I calculated the maximum zone-centre phonon frequency without LO shift, minimum optical phonon frequency and formation energy of 11 crystals of space group R-3 with SevenNet-l3i5, using SevenNet 0.13.0, and the values are collected below.

| crystal | max. phonon at Γ, no LO shift (cm⁻¹) | min. optical phonon at Γ (cm⁻¹) | formation energy (eV/atom) |
|---|---|---|---|
| NiMo6Te8 | 221 | −115 | −0.14 |
| Zr3Hf3AlGe | 254 | 71 | −0.33 |
| AlGaS3 | 377 | 75 | −0.75 |
| NiMo6S8 | 467 | −111 | −0.61 |
| La2CuSnO6 | 564 | −43 | −2.28 |
| La2TiSnO6 | 604 | −95 | −2.79 |
| La2ScTiO6 | 611 | −38 | −3.35 |
| La2TiPbO6 | 616 | 63 | −2.81 |
| ScAlO3 | 669 | 220 | −3.22 |
| La2MgHfO6 | 684 | −41 | −3.35 |
| Li16Sb2N8O | 700 | 121 | −0.61 |

For the 7 crystals that contain oxygen, the formation energy averages −2.63 eV/atom, while the others average −0.46 eV/atom. Broadly, the maximum zone-centre phonon frequency without LO shift falls as the formation energy rises across the table, though not in every case. Li16Sb2N8O and La2ScTiO6 go against this. Li16Sb2N8O has the higher formation energy of the two (−0.61 eV/atom against −3.35 eV/atom), but its maximum zone-centre phonon frequency without LO shift of 700 cm⁻¹ is higher than the 611 cm⁻¹ of La2ScTiO6.

A reminder on reading the table: I write imaginary phonon frequencies with a minus sign, and a structure with any of them is not stable in this form.